**Calculated effective hole mass and minimum direct gap of crystals that contain magnesium**

We look at the effective hole mass and minimum direct gap of 6 crystals that contain magnesium. The numbers are calculated, not measured. The method is optB88-vdW, and the program is VASP. These calculations use structures that were relaxed with PBE. The column for mean atomic mass comes from the chemical formula alone.

| crystal | structure | hole mass (mₑ) | minimum direct gap (eV) | mean atomic mass (u) |
|---|---|---|---|---|
| MgGeO3 | C2/m | 3.0 | 2.76 | 29.0 |
| MgZn2Cd2S5 | R3m | 0.5 | 1.33 | 54.0 |
| MgSiO3 | C2/m | 2.7 | 4.84 | 20.1 |
| SrMg2SnH8 | P-3m1 | 0.7 | 1.87 | 21.9 |
| MgZn2Cd2Te5 | R3m | 0.2 | 0.66 | 101.8 |
| SrMg2CdH8 | P-3m1 | 1.6 | 2.49 | 21.4 |

MgGeO3 has the largest effective hole mass here, 3.0 mₑ. MgZn2Cd2Te5 has the smallest, 0.2 mₑ. A larger effective hole mass usually means a larger minimum direct gap in this table. The link is a tendency, not an exact one. Compare MgGeO3 with MgSiO3. The effective hole mass of MgGeO3 is larger, 3.0 mₑ against 2.7 mₑ. But the minimum direct gap of MgGeO3 is smaller, 2.76 eV against 4.84 eV.